# Calculated maximum atomic spin moment and density of states near the Fermi level of crystals of four elements

The table lists the maximum atomic spin moment and density of states near the Fermi level of 15 crystals of four elements, calculated with AM05 in SIESTA. The geometries used here come from a relaxation with PBEsol.

```
crystal,structure,max. spin moment of an atom (μB),DOS within 0.2 eV of the Fermi level (states/eV per atom)
Sr2CdOsO6,Fm-3m,1.2,0.409
KYCo2O6,P4/mmm,1.4,0.714
Li2FeCoO4,I-4m2,2.5,0.618
VAlFeCo,F-43m,0.5,0.878
MnCo2Ni4Pt,Pmm2,2.7,1.534
ZrHfCrN3,P3m1,1.8,0.325
Sr2HgOsO6,Fm-3m,1.2,0.440
Ti3Co3SiGe2,P-62m,0.0,0.839
Li2FeCoO4,P2/m,3.7,0.457
CoNiW2Si2,R-3m,0.7,0.637
La2HfCoO6,P4/mmm,0.4,0.173
ZnCu2SnO4,P-3m1,0.0,0.581
CoNiMo2Si2,R-3m,0.7,1.092
Sr2ZrRuO6,I4/m,1.3,0.281
AlFe3Ni3Sb,Amm2,2.0,0.816
```

Of all entries, MnCo2Ni4Pt has the highest density of states near the Fermi level and La2HfCoO6 the lowest: 1.534 states/eV per atom and 0.173 states/eV per atom. There is no clear relation between the maximum atomic spin moment and the density of states near the Fermi level of these crystals. Of the crystals, 4 contain nickel. Their mean density of states near the Fermi level is 1.020 states/eV per atom, against 0.520 states/eV per atom for the others.

These calculations do not show whether all of these crystals can be made. Some of them exist only on paper.